## How crystals that contain tin compare in formation energy and mean nearest-neighbour distance

For 13 crystals that contain tin, we calculate the formation energy and mean nearest-neighbour distance with rev-vdW-DF2, running the calculations in VASP 6.6.1, and collect the results in the table below.

| crystal | structure | formation energy (eV/atom) | mean nearest-neighbour distance (Å) |
|---|---|---|---|
| HfSi3SnC3 | R3m | -0.01 | 2.046 |
| SnTe | zinc blende | 0.03 | 3.101 |
| TaSi3SnC3 | R3m | 0.08 | 2.021 |
| FeSnN2 | P3m1 | 0.23 | 1.918 |
| NbMoSn2Se3S5 | Cm | -0.58 | 2.498 |
| GeSnSe2 | Pmc2_1 | -0.35 | 2.636 |
| SnCl2 | fluorite | -1.14 | 2.986 |
| SnBiSbTe4 | C2/m | -0.22 | 3.085 |
| Sn2BiSb3Te8 | Cm | -0.20 | 3.082 |
| W2Sn2Te7Se | Pm | -0.02 | 2.715 |
| HfPt2SnSe8 | P2/m | -0.57 | 2.578 |
| Ge4Sn4SeS7 | P1 | -0.48 | 2.520 |
| SrZrAg2Sn2 | R3m | -0.32 | 2.821 |

We find no obvious pattern linking the formation energy to the mean nearest-neighbour distance across the table.